### A look at the mean nearest-neighbour distance, longitudinal speed of sound, Young's modulus and transverse speed of sound of crystals with the fluorite structure

What follows is a table of mean nearest-neighbour distance, longitudinal speed of sound, Young's modulus and transverse speed of sound for 13 crystals with the fluorite structure, all of it calculated with PBEsol in VASP.

```
crystal  mean nearest-neighbour distance (Å)  longitudinal speed of sound (km/s)  Young's modulus (GPa)  transverse speed of sound (km/s)
HfO2                                  2.1738                                 6.3                  315.3                               3.3
SbO2                                  2.2680                                 6.1                  165.1                               2.9
CoRh2                                 2.4149                                 4.7                   94.9                               1.8
CoGe2                                 2.4190                                 5.0                  112.4                               2.3
LaH2                                  2.4213                                 4.6                   85.7                               2.5
NiGe2                                 2.4543                                 4.8                   94.9                               2.2
MnAl2                                 2.5311                                 5.8                   80.1                               2.9
PbF2                                  2.5517                                 3.7                   65.6                               1.7
TiAl2                                 2.6619                                 5.5                   25.1                               1.7
CuSn2                                 2.7685                                 3.4                   35.6                               1.3
TiBr2                                 2.8224                                 4.2                   66.7                               2.3
SrCl2                                 2.9950                                 4.3                   39.6                               2.2
SiPb2                                 3.0255                                 2.5                   18.2                               0.9
```

As a rule of thumb, the Young's modulus and the mean nearest-neighbour distance pull in opposite directions here: where the Young's modulus is higher, the mean nearest-neighbour distance tends to be smaller. The tendency does not hold for TiBr2 compared with TiAl2. Although the Young's modulus of TiBr2 is higher (66.7 GPa against 25.1 GPa), its mean nearest-neighbour distance, 2.8224 Å, is larger than the 2.6619 Å of TiAl2. SiPb2 has the largest mean nearest-neighbour distance here (3.0255 Å), while HfO2 sits at the other end with 2.1738 Å.